Table of density and volume per atom, crystals of two elements

Calculated density and volume per atom for 14 crystals of two elements follow. Method: PBE, program: Quantum ESPRESSO. Mean atomic mass is not a calculated result. It follows from the formula.

```
crystal     structure  density (g/cm³)  volume per atom (Å³)  mean atomic mass (u)
Ga2Cu    antifluorite              6.7                  16.7                 67.66
SiGe             P3m1              3.8                  21.9                 50.36
NbRu           P4/mmm             10.1                  16.0                 96.99
AlP2           P6/mmm              3.1                  15.8                 29.64
ReO3        ReO3 type              7.3                  13.4                 58.55
SiPb            I-4m2              7.9                  24.6                117.64
Co2Ge        P6_3/mmc              9.2                  11.5                 63.50
Al3Ru           P-3m1              4.9                  15.4                 45.50
Ba3Ca      Cu3Au type              3.2                  58.8                113.02
V2Se5          I4/mmm              3.4                  34.7                 70.96
HfBe5          P6/mmm              6.1                  10.2                 37.26
V3Rh            Pm-3n              7.8                  13.6                 63.93
HfPd5           F-43m             11.9                  16.5                118.43
CO2            P6_222              3.0                   8.2                 14.67
```

At the top of the volume per atom range is Ba3Ca with 58.8 Å³. At the bottom is CO2 with 8.2 Å³. As a rule, the mean atomic mass is higher in crystals whose volume per atom is larger. AlP2 and Co2Ge go against this tendency. AlP2 has the larger volume per atom (15.8 Å³ against 11.5 Å³), yet its mean atomic mass is lower: 29.64 u against 63.50 u. Ga2Cu (16.7 Å³) and HfPd5 (16.5 Å³) are close in volume per atom, yet their mean atomic mass is 67.66 u and 118.43 u.